### Ionisation energy and band gap of films with (11-20) faces

All values of ionisation energy and band gap in this table come from revPBE calculations performed with PySCF 2.15.1 on 7 films with (11-20) faces. Prior to computing the properties, each structure was relaxed with PBE.

```
crystal            crystal structure    film  ionisation energy (eV)  band gap (eV)
GaInAsN(11-20)                  P3m1   3.8 Å                   5.248          1.753
Cd3SeS2(11-20)                  P3m1   8.5 Å                   5.780          1.691
Al2GaSb2As(11-20)               P3m1   4.3 Å                   5.068          1.584
AlInAsP(11-20)                  P3m1  10.3 Å                   5.116          1.309
HgZnTe2(11-20)                   R3m   6.8 Å                   5.058          1.282
B2SbP(11-20)                    P3m1   3.5 Å                   5.050          0.875
B2PN(11-20)                      R3m   7.3 Å                   5.016          0.280
```

Across the table, the ionisation energy ranges from 5.016 eV for B2PN(11-20) to 5.780 eV for Cd3SeS2(11-20). Moving to entries with a higher ionisation energy, one usually finds that the band gap is larger as well. This does not hold for Cd3SeS2(11-20) compared with GaInAsN(11-20). With a higher ionisation energy, 5.780 eV versus 5.248 eV, Cd3SeS2(11-20) nonetheless has a smaller band gap, 1.691 eV versus 1.753 eV.